### Point defects in crystals that contain aluminium compared by gap between filled and empty levels and maximum atomic spin moment

All values in the table are calculated. They cover the gap between filled and empty levels and maximum atomic spin moment of 6 point defects in crystals that contain aluminium and come from PBE+D3 runs in CP2K. Relaxation of the structures had been done with r2SCAN ahead of these runs.

| crystal | crystal structure | defect | gap between filled and empty levels (eV) | max. spin moment of an atom (μB) |
|---|---|---|---|---|
| AlHO2 | Pa-3 | N-doped, cell of 32 atoms | 1.361 | 0.84 |
| K2Al2Sb2O7 | P-3m1 | Si-doped, cell of 26 atoms | 1.516 | 0.99 |
| Al2GaBAs4 | Pm | As vacancy (site 2 of 4), cell of 31 atoms | 0.000 | 0.58 |
| GaAlP2 | R3m | S-doped, cell of 28 atoms | 0.000 | 0.52 |
| Al2O3 | R-3c | Al vacancy, cell of 39 atoms | 0.031 | 0.59 |
| Al5InN6 | Cm | Mg-doped, cell of 36 atoms | 0.000 | 0.17 |

Averaged over the 3 crystals that contain oxygen, the gap between filled and empty levels is 0.969 eV. For the others it is 0.000 eV. Crystals with a larger maximum atomic spin moment tend to have a larger gap between filled and empty levels as well.